**Calculated c-axis phonon-limited resistivity at 300 K and product of resistivity and mean free path for crystals that contain rhodium**

The table lists the c-axis phonon-limited resistivity at 300 K and product of resistivity and mean free path of 12 crystals that contain rhodium, calculated with r2SCAN in the unnamed plane-wave code. The mean atomic mass was not calculated with the method above. It follows from the chemical formula.

| crystal | c-axis phonon-limited resistivity at 300 K (μΩ cm) | mean atomic mass (u) | resistivity × mean free path (×10⁻¹⁶ Ω m²) |
|---|---|---|---|
| TaAl3Rh2 (P4mm) | 47.31 | 78.0 | 29.556 |
| BaRh2As2 (I4/mmm) | 43.80 | 98.6 | 14.703 |
| Hf2Al3Rh (R-3m) | 19.39 | 90.1 | 13.361 |
| Al3NiRh2 (P4/mmm) | 12.07 | 57.6 | 12.603 |
| NbPtRh2 (P4/mmm) | 18.46 | 123.5 | 10.198 |
| In3Rh2 (P-3m1) | 18.80 | 110.1 | 10.110 |
| Rh2WMo (P4/mmm) | 7.82 | 121.4 | 7.641 |
| AlRh (NiAs type) | 6.81 | 64.9 | 7.521 |
| RhRu3 (P-6m2) | 11.26 | 101.5 | 5.500 |
| RhRu (WC type) | 11.25 | 102.0 | 4.848 |
| Pt3Rh (P4/mmm) | 13.86 | 172.0 | 3.960 |
| PtRh (P4/mmm) | 6.91 | 149.0 | 3.314 |

As a tendency, the c-axis phonon-limited resistivity at 300 K increases with the product of resistivity and mean free path, so crystals with a larger product of resistivity and mean free path mostly show a higher c-axis phonon-limited resistivity at 300 K. Rh2WMo and Pt3Rh break the pattern. The product of resistivity and mean free path is 7.641 ×10⁻¹⁶ Ω m² for Rh2WMo and 3.960 ×10⁻¹⁶ Ω m² for Pt3Rh, yet the c-axis phonon-limited resistivity at 300 K of Rh2WMo, 7.82 μΩ cm, is lower than the 13.86 μΩ cm of Pt3Rh. On average, the product of resistivity and mean free path is 15.760 ×10⁻¹⁶ Ω m² for the 4 crystals that contain aluminium and 7.534 ×10⁻¹⁶ Ω m² for the rest.